The outward shift of the neighbours and maximum shift of a host atom shown below were computed for 8 point defects in crystals that contain oxygen using rigid-ion Morse in LAMMPS 22 Jul 2025.

| crystal | crystal structure | defect | mean outward shift of neighbours (Å) | max. shift of a host atom (Å) |
|---|---|---|---|---|
| Zr3TiO8 | I-42m | Ti-on-Zr antisite (4-fold site), cell of 24 atoms | -0.2 | 0.329 |
| SnSiO4 | Cmmm | Si-on-Sn antisite, −1% biaxial strain in the (001) plane, cell of 24 atoms | -0.1 | 0.184 |
| GeSn3O8 | P2/m | Ge-on-Sn antisite (site 2 of 2), cell of 24 atoms | -0.1 | 0.117 |
| GeSnO4 | Pnc2 | Ge-on-Sn antisite, cell of 24 atoms | -0.1 | 0.163 |
| ZnCoO2 | P-4m2 | Co-on-Zn antisite, cell of 32 atoms | 0.0 | 0.016 |
| MgZn3O4 | I-42m | Mg-on-Zn antisite (site 1 of 2), +2.4% biaxial strain in the (001) plane, cell of 32 atoms | 0.0 | 0.024 |
| MgZn2O3 | I-4m2 | Mg-on-Zn antisite, −2.4% biaxial strain in the (001) plane, cell of 30 atoms | 0.0 | 0.025 |
| ScAl3O6 | R3 | Sc-on-Al antisite (site 1 of 3), cell of 40 atoms | 0.1 | 0.158 |

In most cases, a crystal with a larger maximum shift of a host atom than another has a smaller outward shift of the neighbours. Not every pair follows this pattern. Although the Sc-on-Al antisite in ScAl3O6 has a larger maximum shift of a host atom than the Co-on-Zn antisite in ZnCoO2, 0.158 Å versus 0.016 Å, its outward shift of the neighbours of 0.1 Å is larger than that of the Co-on-Zn antisite in ZnCoO2, which is 0.0 Å. At one end of the range stands the Ti-on-Zr antisite in Zr3TiO8, with a maximum shift of a host atom of 0.329 Å, and at the other the Co-on-Zn antisite in ZnCoO2, with 0.016 Å.